This memo reports the layer spacing and band gap of 16 sheets that contain oxygen. All values were calculated with r2SCAN+D3(BJ) using VASP.

```
crystal                   form  layer spacing (Å)  band gap (eV)
In2O       parallel, In over O               6.80           0.00
CuO2                  2 layers               3.96           0.00
CuSnO2                3 layers               4.50           0.00
IrO2     turned 180°, O over O               4.65           0.00
Bi2S2O                2 layers              13.91           0.91
AgNO2                 3 layers               3.34           0.97
Tl2O                  4 layers               6.42           1.02
PtO2                  3 layers               4.12           1.73
Ge2CO2                5 layers               6.07           2.02
TeSeO6                2 layers               4.76           3.01
Mg2H2O3               2 layers               7.23           3.44
ZrMo2O8               2 layers               6.02           3.64
As2O3                 3 layers               4.49           4.04
MgH2O2                3 layers               4.60           4.09
LiHO                  5 layers               4.14           4.59
AlHO2                 2 layers               5.97           5.17
```

Comparing band gap with layer spacing across the table does not reveal a consistent trend. The layer spacing ranges from 3.34 Å for AgNO2 to 13.91 Å for Bi2S2O.